Using PBEsol as implemented in VASP 6.6.1, we obtain the band gap and formation energy of 17 crystals of space group Cm that contain lead, shown in the table.

| crystal | band gap (eV) | formation energy (eV/atom) |
|---|---|---|
| ZrTi2Pb3O9 | 2.09 | -2.4633 |
| SrTaPbBiO6 | 1.95 | -2.1342 |
| Mg5PbTeSe4S | 1.42 | -0.9818 |
| ZnPb4SeS4 | 0.85 | -0.5168 |
| Cd5PbSe4S2 | 0.69 | -0.5111 |
| CdPb4SeS4 | 0.59 | -0.5300 |
| Cd3Pb9Te6SeS5 | 0.49 | -0.4232 |
| HgPb4SeS4 | 0.42 | -0.4438 |
| MgZnPb3Te5 | 0.38 | -0.3881 |
| SiGe2Pb | 0.00 | 0.2151 |
| Si5Ge6Pb | 0.00 | 0.1017 |
| GeSnPb3 | 0.00 | 0.2464 |
| Ge2Pb3C | 0.00 | 0.7787 |
| Si3Pb2 | 0.00 | 0.3667 |
| Si3Sn3Pb4 | 0.00 | 0.2568 |
| ZrNb2Pb3O9 | 0.00 | -2.2452 |
| Si3Ge2Pb3C4 | 0.00 | 0.7092 |

The formation energy and the band gap run in opposite directions, with a higher formation energy generally going with a smaller band gap. Compared with ZrNb2Pb3O9, Cd3Pb9Te6SeS5 has a higher formation energy (-0.4232 eV/atom against -2.2452 eV/atom) but a larger band gap (0.49 eV against 0.00 eV), contrary to the trend. Moving one element down its group gives the series ZnPb4SeS4 -0.5168 eV/atom, CdPb4SeS4 -0.5300 eV/atom, HgPb4SeS4 -0.4438 eV/atom, but the formation energy does not change in one direction.